This screening covers 6 crystals of space group P1 that contain antimony. For each crystal, the Young's modulus and lattice parameter a were computed at the PET-MAD-S 1.6 level using UPET. Some of these crystals exist only on paper. Calculations of this kind do not show whether all of them can be made.

| crystal | Young's modulus (GPa) | a (Å) |
|---|---|---|
| Ga2BSbP2 | 150 | 6.411 |
| Zn2Sn2SbAsP2 | 84 | 5.875 |
| Al2In4SbAs3P2 | 77 | 6.919 |
| Ga2InSb3As2P4 | 63 | 6.595 |
| AlIn5SbAs3PN | 78 | 6.832 |
| Al2GaInSb4 | 63 | 7.669 |

The lattice parameter a generally decreases with increasing Young's modulus. This holds for most, though not necessarily all, of the crystals. The trend does not hold for Al2In4SbAs3P2 and Ga2InSb3As2P4. Al2In4SbAs3P2 has a higher Young's modulus than Ga2InSb3As2P4 (77 GPa and 63 GPa). Its lattice parameter a of 6.919 Å is still larger than the 6.595 Å of Ga2InSb3As2P4. Of all crystals listed, Al2GaInSb4 has the largest lattice parameter a (7.669 Å). Zn2Sn2SbAsP2 has the smallest lattice parameter a (5.875 Å). Of the crystals listed, 3 contain aluminium. These have a mean lattice parameter a of 7.140 Å, compared with 6.294 Å for the remainder.